### Computed elastic constant C11 and lattice parameter a for a set of crystals of space group P-6m2 that contain sulfur

The table below collects the calculated elastic constant C11 and lattice parameter a of 10 crystals of space group P-6m2 that contain sulfur, obtained with rev-vdW-DF2 in CP2K 2026.2.

| crystal | C11 (GPa) | a (Å) |
|---|---|---|
| WMoS4 | 235.75 | 3.1715 |
| WSeS | 218.28 | 3.2394 |
| TaMoS4 | 215.48 | 3.2454 |
| TaWS4 | 221.79 | 3.2475 |
| TaWSe2S2 | 193.92 | 3.3160 |
| TaMoSe2S2 | 188.06 | 3.3162 |
| TaNbS4 | 198.95 | 3.3206 |
| HfMoS4 | 180.02 | 3.3389 |
| MoSnS4 | 171.05 | 3.4178 |
| Al2SeS | 102.42 | 3.6738 |

Of the crystals listed, Al2SeS has the largest lattice parameter a, 3.6738 Å, and WMoS4 the smallest, 3.1715 Å. Where the elastic constant C11 is higher, the lattice parameter a is usually smaller. An exception appears with TaWS4 and WSeS. Although TaWS4 has the higher elastic constant C11 (221.79 GPa against 218.28 GPa), its lattice parameter a of 3.2475 Å is larger than the 3.2394 Å of WSeS. On average, the lattice parameter a is 3.2436 Å for the 4 crystals that contain tungsten, against 3.3855 Å for the rest.